Minimum direct gaps for crystals that contain germanium

Here we look at 11 crystals that contain germanium. Their minimum direct gaps were calculated with HSE06@PBE, using GPAW 26.7.0, and are collected in the table. Before these calculations, the structures were relaxed with a different method, r2SCAN. Keep in mind that the mean atomic mass needs no calculation of this kind, since the formula alone fixes it.

```
crystal           mean atomic mass (u)  minimum direct gap (eV)
Mg2CdGeO4 (Cm)                      37                     2.03
MgGe2SnN4 (Cm)                      43                     2.09
GeSnSe4 (I-4)                       85                     2.26
SiGe2Sn3N8 (Pm)                     46                     2.34
KAgGeS3 (P2_1)                      53                     3.06
SiGe5N8 (F-43m)                     36                     3.19
ZrGeO3 (P4mm)                       42                     3.56
ZnGeO3 (R3c)                        37                     3.59
Si2GeSnO8 (Pmmm)                    31                     4.36
Si5GeN8 (Pm)                        23                     5.83
SiGeO4 (F-43m)                      27                     6.30
```

Looking down the minimum direct gap column, the largest value belongs to SiGeO4 (6.30 eV) and the smallest to Mg2CdGeO4 (2.03 eV). Crystals with a higher mean atomic mass mostly have a smaller minimum direct gap. Not every pair follows this. Although KAgGeS3 has a higher mean atomic mass than Mg2CdGeO4 (53 u against 37 u), its minimum direct gap is larger (3.06 eV against 2.03 eV). Splitting the table helps: the 5 crystals that contain silicon average 4.40 eV in minimum direct gap, while the others average 2.76 eV.